We consider 11 crystals that contain oxygen. Their effective electron mass, band gap and effective hole mass were calculated with VASP at the MS2 level and are listed below. Before the present calculations, all structures were relaxed with PBEsol. The mean atomic mass is included for reference. It is derived from the formula, not from the calculations.

```
crystal,electron mass (mₑ),mean atomic mass (u),band gap (eV),hole mass (mₑ)
Sc2O3 (C2/m),2.3,27.6,4.23,2.505
Hf2TiSnO8 (P3m1),1.1,54.3,4.10,1.642
CaCdC2O6 (R-3),0.8,27.3,4.04,2.049
HfZn2SiO6 (R3),0.4,43.3,3.72,1.264
La2ScAlO6 (Cm),0.6,44.6,3.35,2.454
HfSi2SnO8 (I-4m2),0.4,40.1,3.34,2.286
TiSnPb2O6 (Pmm2),0.5,67.7,2.37,0.554
NiO (R-3m),1.0,37.3,2.26,0.846
SiSnPb2O6 (R-3),0.3,65.7,1.77,0.674
Li2NbBiO6 (R-3),0.6,41.2,1.67,1.950
NaTlO2 (R-3m),0.2,64.8,0.77,1.108
```

A tendency can be seen in the table: a larger effective electron mass mostly comes with a larger band gap. An exception is NiO. Its effective electron mass of 1.0 mₑ exceeds the 0.4 mₑ of HfZn2SiO6, but its band gap, 2.26 eV, is smaller than that of HfZn2SiO6, 3.72 eV.